# Crystals of space group P3m1 that contain selenium: elastic constant C13, elastic constant C11 and lattice parameter a

The table lists elastic constant C13, elastic constant C11 and lattice parameter a for 7 crystals of space group P3m1 that contain selenium, calculated with LDA in GPAW.

| crystal | C13 (GPa) | C11 (GPa) | a (Å) |
|---|---|---|---|
| ZnCdSeS | 47.10 | 93 | 3.95 |
| ZnHgSe2 | 44.31 | 84 | 4.09 |
| Zn2CdSe3 | 44.08 | 103 | 4.02 |
| MgZnSeS | 43.45 | 96 | 3.92 |
| MgZnSe2 | 40.14 | 89 | 4.03 |
| ScAlSe3 | 17.58 | 99 | 3.80 |
| ZrSeS | 9.23 | 131 | 3.64 |

As a rule, the entries with higher elastic constants C11 show smaller lattice parameters a. Zn2CdSe3 and MgZnSeS go against this: Zn2CdSe3 has the higher elastic constant C11 (103 GPa against 96 GPa), yet its lattice parameter a is larger, 4.02 Å against 3.92 Å. Of all entries, ZnHgSe2 reaches the largest lattice parameter a (4.09 Å), while ZrSeS has the smallest (3.64 Å).